Table of ionisation energy and minimum direct gap for sheets that contain chlorine

This table contains 6 sheets that contain chlorine. Their ionisation energy and minimum direct gap were not taken from experiment but calculated with r2SCAN+D3(BJ) in VASP. The crystal structures used here had been relaxed beforehand with PBE+D3(BJ).

| crystal | form | ionisation energy (eV) | minimum direct gap (eV) |
|---|---|---|---|
| MgCl2 | 3 layers | 8.48 | 6.683 |
| Mg2ZnCl6 | single layer | 8.45 | 5.867 |
| CdCl2 | 3 layers | 8.36 | 4.300 |
| ZnCdCl4 | 2 layers | 8.21 | 4.571 |
| CdHgCl4 | 2 layers | 8.00 | 3.006 |
| LiBiCl4 | single layer | 7.76 | 3.590 |

The largest minimum direct gap in the table is found for MgCl2 (6.683 eV), the smallest for CdHgCl4 (3.006 eV). A tendency is seen for the minimum direct gap to be larger where the ionisation energy is higher.

Against this tendency, the minimum direct gap of CdCl2 (4.300 eV) is smaller than that of ZnCdCl4 (4.571 eV), even though the ionisation energy of CdCl2 (8.36 eV) is higher than that of ZnCdCl4 (8.21 eV). When the table is divided into the 3 crystals that contain cadmium and the rest, mean values of the minimum direct gap of 3.959 eV and 5.380 eV are found.